## Maximum shift of a host atom and outward shift of the neighbours for a set of point defects in crystals that contain gallium

Here are the maximum shift of a host atom and outward shift of the neighbours for 12 point defects in crystals that contain gallium. All values were calculated with PBEsol, using the unnamed plane-wave code.

| crystal | crystal structure | defect | max. shift of a host atom (Å) | mean outward shift of neighbours (Å) |
|---|---|---|---|---|
| AlGaInSb2P | C222_1 | Sb-on-P antisite, cell of 24 atoms | 0.21 | 0.189 |
| Ga2Se2S | Imm2 | Se-on-S antisite, cell of 45 atoms | 0.05 | 0.042 |
| Ga2InP3 | I-4m2 | Ga vacancy, cell of 29 atoms | 0.30 | -0.224 |
| GaIn3Sb3P | Pmm2 | Ga vacancy, cell of 31 atoms | 0.42 | -0.396 |
| Al4Ga2Sb3As2P | Pm | Al-on-As antisite (site 2 of 2), cell of 48 atoms | 0.24 | 0.027 |
| AlGa4As5 | R3m | As vacancy (site 4 of 5), cell of 39 atoms | 0.60 | -0.234 |
| GaAlP2 | I-42d | P-on-Ga antisite, cell of 32 atoms | 0.05 | -0.007 |
| Ba2GaSnP | P2_1/m | Ga vacancy, cell of 29 atoms | 1.94 | -1.936 |
| Ga4Ru3 | C2/m | Ru vacancy (10-fold site), cell of 34 atoms | 0.78 | -0.121 |
| Mg2Al3GaO8 | R-3m | Al-on-Mg antisite, cell of 28 atoms | 0.17 | -0.123 |
| AlGa2P3 | P3m1 | Al vacancy (site 2 of 2), cell of 47 atoms | 0.15 | -0.129 |
| Ga2SeS2 | I4_1md | Ga vacancy, cell of 39 atoms | 1.11 | -0.430 |

If you separate the 6 crystals that contain aluminium from the others, the mean maximum shift of a host atom comes to 0.24 Å for them and 0.77 Å for the rest. As a rule, a larger maximum shift of a host atom goes with a smaller outward shift of the neighbours in this table, with some exceptions. The Sb-on-P antisite in AlGaInSb2P and the P-on-Ga antisite in GaAlP2 go against this. The maximum shift of a host atom of the Sb-on-P antisite in AlGaInSb2P is larger (0.21 Å against 0.05 Å), but its outward shift of the neighbours is larger than that of the P-on-Ga antisite in GaAlP2 (0.189 Å against -0.007 Å).